For 19 films that contain nitrogen, the ionisation energy and minimum direct gap given below were calculated with PBEsol in VASP. Geometries come from a separate, earlier relaxation with PBE.

| crystal | crystal structure | film | ionisation energy (eV) | minimum direct gap (eV) |
|---|---|---|---|---|
| TaNO(001) | P2_1/c | 10.3 Å | 6.979 | 1.846 |
| BN(11-20) | wurtzite | 11.5 Å | 6.747 | 4.207 |
| Si2N2O(010) | Cmc2_1 | 11.1 Å | 6.614 | 3.153 |
| NbNO(110) | I4_1md | 8.4 Å | 6.327 | 1.709 |
| LiSiNO(100) | Pca2_1 | 5.2 Å | 5.888 | 3.426 |
| GaN(10-10) | wurtzite | 5.6 Å | 5.793 | 1.912 |
| AlN(10-10) | wurtzite | 5.4 Å | 5.722 | 2.622 |
| Al3AsN2(100) | Imm2 | 4.9 Å | 5.144 | 1.241 |
| AlBPN(11-20) | P3m1 | 9.5 Å | 5.067 | 1.551 |
| GeSnN2(010) | Ima2 | 3.9 Å | 5.003 | 1.094 |
| Al2PN(11-20) | P3m1 | 15.7 Å | 4.938 | 0.463 |
| ScInN2(11-20) | R-3m | 6.6 Å | 4.428 | 0.332 |
| Sc2GaN3(10-10) | P-3m1 | 10.9 Å | 4.381 | 1.303 |
| YSc2InN4(110) | – | 10 Å, In at the surface | 4.289 | 0.490 |
| Sc2AlN3(10-10) | P-3m1 | 10.8 Å | 4.013 | 1.031 |
| YAlN2(11-20) | R3m | 6.8 Å | 3.580 | 1.453 |
| ScN(110) | rock salt | 6.4 Å | 3.555 | 1.073 |
| YSc2AlN4(010) | C2/m | 8.0 Å | 3.434 | 0.949 |
| La4Se3N2(100) | Pnnm | 14.4 Å | 3.285 | 0.585 |

Among these crystals, the minimum direct gap is largest for BN(11-20) (4.207 eV) and smallest for ScInN2(11-20) (0.332 eV). Ordered by minimum direct gap, the crystals fall roughly into the same order of ionisation energy. One departure from this trend concerns YAlN2(11-20) and Al2PN(11-20). Although the minimum direct gap of YAlN2(11-20) is larger (1.453 eV versus 0.463 eV), its ionisation energy is lower (3.580 eV versus 4.938 eV).